In this experiment 10 crystals with the antifluorite structure were calculated with PET-OMAD-S in UPET 0.3.1, and their elastic constant C44, lattice parameter a, entropy at 298 K and transverse speed of sound are set out below.

```
crystal,C44 (GPa),a (Å),entropy at 298 K (J/(K·mol of atoms)),transverse speed of sound (km/s)
Al2Au,48.3,6.0047,30.39,2.171
Ga2Au,17.4,6.0805,42.87,1.086
Be2B,161.6,4.5578,8.58,8.161
Al2Cu,60.1,5.7281,25.60,3.592
K2Te,6.4,8.0926,48.55,1.607
Na2Te,10.0,7.2533,42.62,1.774
Ga2Pd,27.4,5.9002,38.12,1.568
K2Se,7.2,7.6123,45.31,1.807
Al2Pd,50.9,5.8897,27.71,2.925
Ca2Si,19.0,7.0850,32.49,3.377
```

- On the whole, the transverse speed of sound is lower where the entropy at 298 K is higher.
- The tendency fails for K2Se relative to Ga2Pd: the entropy at 298 K is higher for K2Se (45.31 J/(K·mol of atoms), as against 38.12 J/(K·mol of atoms)), whereas the transverse speed of sound is higher (1.807 km/s, as against 1.568 km/s).
- A further exception is K2Te: its entropy at 298 K of 48.55 J/(K·mol of atoms) is higher than the 42.87 J/(K·mol of atoms) of Ga2Au, yet its transverse speed of sound of 1.607 km/s is higher than the 1.086 km/s of Ga2Au.
- Of the crystals in the table, Be2B has the highest transverse speed of sound, at 8.161 km/s, and Ga2Au the lowest, at 1.086 km/s.